### Computed maximum atomic spin moments for crystals of two elements

The maximum atomic spin moments shown here for 14 crystals of two elements were not measured but calculated, with PBEsol as implemented in VASP 6.6.1. The column for the mean atomic mass was determined by the formula of each compound, not by the calculations.

```
crystal    structure  max. spin moment of an atom (μB)  mean atomic mass (u)
MnNi3     Cu3Au type                               3.1                 57.75
EuPd2    cubic Laves                               6.5                121.60
Co11Pd3         P3m1                               1.7                 69.11
Ni3Cu     Cu3Au type                               0.5                 59.91
EuAl4         I4/mmm                               6.5                 51.98
CrO2            Pbcn                               2.1                 28.00
FeCo7         P4/mmm                               2.5                 58.55
Mn2Se3          R-3c                               2.6                 69.36
MnB         I4_1/amd                               1.5                 32.87
Pr2O3         P6/mmm                               1.8                 65.96
Fe5Cu3          R-3m                               2.5                 58.73
YNi5          P6/mmm                               0.3                 63.73
SrNi5         P6/mmm                               0.5                 63.51
PrO2        fluorite                               1.1                 57.64
```

The values in the table gave no indication that the maximum atomic spin moment depended on the mean atomic mass in a systematic way.